Calculated Fermi velocity, lattice parameter a and density of states near the Fermi level of crystals of the CsCl type

Calculated values of Fermi velocity, lattice parameter a and density of states near the Fermi level are given below for 15 crystals of the CsCl type. All calculations were performed with LDA in SIESTA 5.4.2.

| crystal | mean Fermi velocity (×10⁵ m/s) | a (Å) | DOS within 0.2 eV of the Fermi level (states/eV per atom) |
|---|---|---|---|
| CoSi | 2.40 | 2.7312 | 1.035 |
| MnSi | 4.25 | 2.7513 | 0.905 |
| ZnCo | 2.16 | 2.7948 | 1.454 |
| CuPt | 3.21 | 2.9499 | 1.009 |
| AlRu | 5.71 | 2.9564 | 0.769 |
| TiRh | 3.62 | 3.0514 | 1.402 |
| InNi | 7.47 | 3.0717 | 0.435 |
| TiMo | 4.42 | 3.1079 | 1.614 |
| WMo | 6.61 | 3.1267 | 0.515 |
| AlAu | 11.05 | 3.1532 | 0.336 |
| CoPb | 2.79 | 3.2111 | 1.086 |
| YIr | 4.70 | 3.3552 | 0.487 |
| LiPb | 14.62 | 3.4736 | 0.323 |
| LiBi | 14.57 | 3.5477 | 0.333 |
| InBi | 11.89 | 3.8152 | 0.574 |

TiMo shows the highest density of states near the Fermi level of the table and LiPb the lowest. Where the Fermi velocity is higher, the density of states near the Fermi level is usually lower. An exception is seen for TiMo and CoSi: TiMo has the higher Fermi velocity of the two (4.42 ×10⁵ m/s against 2.40 ×10⁵ m/s), yet its density of states near the Fermi level is higher (1.614 states/eV per atom against 1.035 states/eV per atom).